### Point defects in crystals that contain barium: maximum shift of a host atom, outward shift of the neighbours and gap between filled and empty levels

Below are calculated values of the maximum shift of a host atom, outward shift of the neighbours and gap between filled and empty levels for 9 point defects in crystals that contain barium. The method throughout was r2SCAN+rVV10, run in the unnamed plane-wave code.

| crystal | crystal structure | defect | max. shift of a host atom (Å) | mean outward shift of neighbours (Å) | gap between filled and empty levels (eV) |
|---|---|---|---|---|---|
| BaS2 | C2/c | S vacancy, cell of 23 atoms | 0.64 | -0.63 | 1.84 |
| BaO2 | Pnma | O vacancy (site 2 of 2), cell of 23 atoms | 0.31 | -0.31 | 3.86 |
| BaSnP2O8 | C2/m | O vacancy (site 2 of 3), cell of 35 atoms | 0.30 | -0.25 | 4.17 |
| Ba2HfTiO6 | Fm-3m | Hf-on-Ti antisite, cell of 40 atoms | 0.06 | 0.06 | 3.01 |
| Ba3SrMo4O16 | P1 | O vacancy (site 16 of 16), cell of 23 atoms | 0.20 | 0.07 | 1.60 |
| BaAlGeF | P4/nmm | F vacancy, cell of 31 atoms | 0.18 | 0.16 | 0.00 |
| BaAg2O2 | I4_1/amd | Ag vacancy, cell of 29 atoms | 0.20 | 0.18 | 0.00 |
| Ba3Nb2ZnO9 | P-3m1 | Nb vacancy, cell of 29 atoms | 0.31 | 0.22 | 0.00 |
| BaTi2PbO6 | Imm2 | Ti vacancy, cell of 29 atoms | 0.84 | 0.24 | 0.92 |

The maximum shift of a host atom is largest for the Ti vacancy in BaTi2PbO6 (0.84 Å) and smallest for the Hf-on-Ti antisite in Ba2HfTiO6 (0.06 Å). Sorting by maximum shift of a host atom does not bring the gap between filled and empty levels into any recognisable order here.